# Molybdenum-doped crystals: substitution energy, density of states near the Fermi level and change in volume per atom

Listed below are 11 molybdenum-doped crystals together with their substitution energy, density of states near the Fermi level and change in volume per atom. All values were calculated with r2SCAN using the unnamed code.

```
crystal    crystal structure                      defect  substitution energy (eV)  DOS within 0.4 eV of the Fermi level (states/eV per atom)  change in volume (%)
MnNi3             Cu3Au type  Mo-doped, cell of 32 atoms                       0.8                                                        0.6                 0.688
VIr                   P4/mmm  Mo-doped, cell of 32 atoms                       0.5                                                        1.0                 0.619
V3Pd                   Pm-3n  Mo-doped, cell of 32 atoms                       0.4                                                        1.3                 0.584
CrRh3             Cu3Au type  Mo-doped, cell of 32 atoms                      -0.4                                                        1.0                 0.428
Ti2N                I4_1/amd  Mo-doped, cell of 30 atoms                       1.5                                                        0.5                -0.236
NbIr                  P4/mmm  Mo-doped, cell of 32 atoms                       0.3                                                        0.7                -0.324
TaNb5N6                   Cm  Mo-doped, cell of 36 atoms                       1.9                                                        0.2                -0.340
TaNbC2                    Cm  Mo-doped, cell of 24 atoms                       1.6                                                        0.3                -0.618
Zr2NbC2N               P-3m1  Mo-doped, cell of 24 atoms                       1.4                                                        0.2                -0.710
Zr2HfTiN4               P2/m  Mo-doped, cell of 32 atoms                       2.9                                                        0.3                -1.075
HfB2                  P6/mmm  Mo-doped, cell of 24 atoms                       2.4                                                        0.2                -1.611
```

The 4 crystals that contain nitrogen have a mean density of states near the Fermi level of 0.3 states/eV per atom, the others one of 0.7 states/eV per atom. When the crystals are compared by density of states near the Fermi level, those with the higher values are mostly found to have a lower substitution energy. An exception is found for Mo-doped Zr2HfTiN4 and Mo-doped Zr2NbC2N: the density of states near the Fermi level of Mo-doped Zr2HfTiN4 is higher (0.3 states/eV per atom against 0.2 states/eV per atom), yet its substitution energy is higher (2.9 eV against 1.4 eV).